This memo collects calculated lattice thermal conductivity at 300 K, bulk modulus, estimated Vickers hardness and Poisson's ratio for 12 crystals that contain arsenic. The calculations were run with PBEsol in the unnamed code.

<table>
<tr><th>crystal</th><th>structure</th><th>lattice thermal conductivity at 300 K (W/(m K))</th><th>bulk modulus (GPa)</th><th>estimated Vickers hardness (GPa)</th><th>Poisson's ratio</th></tr>
<tr><td>AlGa2In2As5</td><td>I-4m2</td><td>15.4</td><td>63.7</td><td>5</td><td>0.272</td></tr>
<tr><td>AlIn5Sb3As3</td><td>P3m1</td><td>6.8</td><td>49.5</td><td>4</td><td>0.297</td></tr>
<tr><td>In3SbAsP</td><td>P3m1</td><td>9.7</td><td>52.8</td><td>4</td><td>0.299</td></tr>
<tr><td>Ga3SbAsP</td><td>P3m1</td><td>18.8</td><td>65.2</td><td>6</td><td>0.252</td></tr>
<tr><td>Al4Sb3As</td><td>Amm2</td><td>29.5</td><td>57.1</td><td>5</td><td>0.271</td></tr>
<tr><td>AlGaInAs3</td><td>P3m1</td><td>17.3</td><td>64.6</td><td>5</td><td>0.270</td></tr>
<tr><td>AlGa2Sb2As</td><td>Imm2</td><td>21.7</td><td>57.8</td><td>5</td><td>0.256</td></tr>
<tr><td>GaAlAs2</td><td>P3m1</td><td>30.7</td><td>70.8</td><td>6</td><td>0.262</td></tr>
<tr><td>Ga2SbAs</td><td>P3m1</td><td>15.4</td><td>58.4</td><td>5</td><td>0.251</td></tr>
<tr><td>In3AsP2</td><td>P-4m2</td><td>26.4</td><td>63.0</td><td>5</td><td>0.293</td></tr>
<tr><td>Ga7Sb3As4</td><td>R3m</td><td>15.5</td><td>59.5</td><td>5</td><td>0.256</td></tr>
<tr><td>Al3GaInAs5</td><td>R3m</td><td>18.7</td><td>67.6</td><td>6</td><td>0.269</td></tr>
</table>

Of the crystals in the table, GaAlAs2 has the highest bulk modulus, at 70.8 GPa, and AlIn5Sb3As3 has the lowest, at 49.5 GPa. In most cases, a higher estimated Vickers hardness goes together with a higher bulk modulus. Splitting the table by whether the crystals contain antimony gives 7 crystals with a mean bulk modulus of 57.2 GPa, and a mean of 65.9 GPa for the rest.